Listed here are the surface energy, work function and density of states near the Fermi level of 12 films with (11-20) faces. Each value was computed with PBE in the unnamed code.

```
crystal            crystal structure   film  surface energy (J/m²)  work function (eV)  DOS within 0.2 eV of the Fermi level (states/eV per atom)
Cu2TeSe(11-20)                 P-6m2  6.1 Å                   0.27               5.181                                                       0.59
CoPtSi4(11-20)                  R-3m  7.8 Å                   1.34               5.009                                                       0.42
Al2Ni3Cu3(11-20)                R-3m  6.1 Å                   1.62               4.796                                                       0.60
WN(11-20)                    WC type  7.2 Å                   1.75               4.524                                                       0.64
AlNi(11-20)                     R-3m  8.2 Å                   1.68               4.292                                                       0.59
Al2Tl2CoAu(11-20)               R-3m  8.4 Å                   0.82               4.264                                                       0.63
Al2In2CoAu(11-20)               R-3m  4.2 Å                   0.90               4.084                                                       0.67
HfTaNb2N4(11-20)                P3m1  6.0 Å                   2.37               3.921                                                       0.60
TiMoN2(11-20)               P6_3/mmc  7.2 Å                   2.33               3.678                                                       0.58
CaSi2(11-20)                    R-3m  9.7 Å                   0.91               3.642                                                       0.35
ZrHfCN(11-20)                    R3m  4.9 Å                   3.20               3.299                                                       0.41
LaY(11-20)                      P3m1  5.5 Å                   0.93               2.796                                                       2.37
```

The density of states near the Fermi level is highest for LaY(11-20) (2.37 states/eV per atom) and lowest for CaSi2(11-20) (0.35 states/eV per atom). Sorting these crystals by density of states near the Fermi level gives no clear order in surface energy.